**Films with (110) faces that contain platinum: calculated work function, density of states near the Fermi level and maximum atomic spin moment**

We calculated the work function, density of states near the Fermi level and maximum atomic spin moment of 11 films with (110) faces that contain platinum at the PBEsol level with VASP. The values are listed in the table below.

| crystal | crystal structure | film | work function (eV) | DOS within 0.2 eV of the Fermi level (states/eV per atom) | max. spin moment of an atom (μB) |
|---|---|---|---|---|---|
| NbV2Pt2Si(110) | – | 8 Å, Nb at the surface | 4.331 | 1.085 | 1.505 |
| VPtSi(110) | – | 8 Å, Si at the surface | 4.633 | 0.811 | 1.670 |
| MnAl2Pt3(110) | – | 13 Å, Mn at the surface | 4.754 | 0.491 | 3.944 |
| Co3PdPt2(110) | – | 11 Å, Pd at the surface | 4.852 | 1.307 | 2.012 |
| Fe3CoNiPt(110) | P4mm | 5.6 Å | 4.955 | 0.905 | 3.040 |
| Fe2Ni3Pt(110) | P4/mmm | 3.6 Å | 4.988 | 1.132 | 2.926 |
| CoPt2Mo(110) | – | 8 Å, Mo at the surface | 5.028 | 0.987 | 1.075 |
| Fe4CoPt5(110) | P4/mmm | 7.6 Å | 5.096 | 1.096 | 3.073 |
| Ni2Pt(110) | I4/mmm | 7.5 Å | 5.292 | 1.714 | 0.712 |
| Ni6PdPt(110) | – | 8 Å, Pt at the surface | 5.373 | 1.750 | 0.764 |
| NiPt(110) | P4/mmm | 13.3 Å | 5.431 | 1.605 | 0.758 |

The maximum atomic spin moment and the density of states near the Fermi level are inversely correlated in this set: a larger maximum atomic spin moment is mostly accompanied by a lower density of states near the Fermi level. Fe4CoPt5(110) and VPtSi(110) provide a counterexample. The maximum atomic spin moment of Fe4CoPt5(110) is larger (3.073 μB against 1.670 μB), but the density of states near the Fermi level of Fe4CoPt5(110) is higher (1.096 states/eV per atom against 0.811 states/eV per atom).